The following table covers 9 crystals that contain strontium. The longitudinal speed of sound and shear modulus given there were calculated in UPET with PET-OMat-S.

| crystal | longitudinal speed of sound (km/s) | shear modulus (GPa) |
|---|---|---|
| Sr3CdFe2O6 (C2/m) | 5.3 | 46.89 |
| SrTiNi2As2 (R3m) | 4.8 | 41.62 |
| Sr4H4BrCl3 (I4mm) | 4.2 | 22.16 |
| SrRhGe3 (I4mm) | 4.2 | 27.43 |
| SrZrPd2As2 (R3m) | 3.9 | 23.45 |
| SrAlGa3 (I-4m2) | 3.9 | 17.40 |
| SrAlPt (P-6m2) | 3.3 | 14.51 |
| Na4SrSe2I2 (P4/mmm) | 2.9 | 5.77 |
| SrHg (CsCl type) | 2.7 | 17.81 |

The longitudinal speed of sound and the shear modulus tend to rise together: crystals with a higher longitudinal speed of sound mostly show a higher shear modulus. For SrAlPt and SrHg the tendency is reversed. The longitudinal speed of sound is 3.3 km/s for SrAlPt and 2.7 km/s for SrHg, while the shear modulus is 14.51 GPa and 17.81 GPa, so that the shear modulus of SrAlPt is lower despite its higher longitudinal speed of sound. In the table, Sr3CdFe2O6 has the highest longitudinal speed of sound and SrHg the lowest longitudinal speed of sound, with values of 5.3 km/s and 2.7 km/s respectively.